## Calculated change in volume per atom and distance to the site's neighbours for point defects in crystals that contain tin

The table lists change in volume per atom and distance to the site's neighbours for 17 point defects in crystals that contain tin, calculated with PET-MAD-S 1.6 in UPET.

\begin{tabular}{lrrrr}
\hline
crystal & crystal structure & defect & change in volume (\%) & mean distance to neighbours (Å) \\
\hline
SrSnO3 & Imma & 16.7\% Cl & 19.29 & 2.704 \\
CuSnO2 & P4/nmm & 25\% Li & 6.61 & 2.022 \\
Cu3Sn & Pmmn & 16.7\% Ag & 6.30 & 2.829 \\
ZnSnP2 & I-42d & Br-doped, cell of 32 atoms & 2.55 & 2.811 \\
Si2Ge3Sn & P3m1 & 8.33\% Sb & 2.44 & 2.684 \\
Cu2ZnSnS4 & I-42m & Hg-doped, cell of 32 atoms & 1.81 & 2.543 \\
HfGe2SnO8 & I-4 & 6.25\% F & 1.36 & 1.966 \\
AgAuPd2Sn2 & P-3m1 & Hg-doped, cell of 36 atoms & 0.74 & 3.053 \\
Si4GeSn3 & P-43m & 16.7\% Sb & 0.42 & 2.641 \\
Si3Ge5Sn2 & Cm & Ga-doped, cell of 30 atoms & 0.39 & 2.450 \\
Si5Sn2Pb & Cm & Bi-doped, cell of 32 atoms & 0.23 & 2.734 \\
GeSn & zinc blende & In-doped, cell of 32 atoms & -0.32 & 2.633 \\
SnAs & rock salt & P-doped, cell of 32 atoms & -0.64 & 2.828 \\
Hf2SnC & P6\_3/mmc & Ga-doped, cell of 32 atoms & -0.93 & 3.170 \\
Si10GeSn & Cm & 10\% P & -1.61 & 2.342 \\
PbSnS2 & P4/mmm & Ga-doped, cell of 32 atoms & -1.71 & 2.901 \\
Cu5Au3Sn8 & P2/m & 12.5\% Ga & -2.16 & 2.707 \\
\hline
\end{tabular}

The largest change in volume per atom belongs to SrSnO3 with 16.7% Cl, at 19.29 %. The smallest change in volume per atom belongs to Cu5Au3Sn8 with 12.5% Ga, at −2.16 %. Across the table, change in volume per atom and distance to the site's neighbours vary without a clear relation. For the 3 crystals that contain oxygen, the change in volume per atom averages 9.09 %. The remaining crystals average 0.54 %.